Young's modulus and density across crystals that contain tin

For 9 crystals that contain tin, the table gives Young's modulus and density. Everything in it was computed with MACE-MPA-0 in MACE.

| crystal | structure | Young's modulus (GPa) | density (g/cm³) |
|---|---|---|---|
| Ni3Ag3Sn2 | P4mm | 77.2 | 9.471 |
| GeSn4C3 | Amm2 | 104.8 | 6.337 |
| Zr2GeSnO8 | I-42m | 180.4 | 6.160 |
| ZrGe5Sn4 | R3m | 24.5 | 5.266 |
| Ba3Nb2SnO9 | P4/mmm | 186.8 | 6.533 |
| Cu3AuSn4 | C2/m | 58.7 | 8.722 |
| Au2PtSnO4 | P-3m1 | 46.5 | 10.497 |
| SnPb4Te5 | C2/m | 51.8 | 7.548 |
| Li2MgSnS4 | Pc | 43.2 | 2.595 |

I don't see any clear relation between the Young's modulus and the density in this table.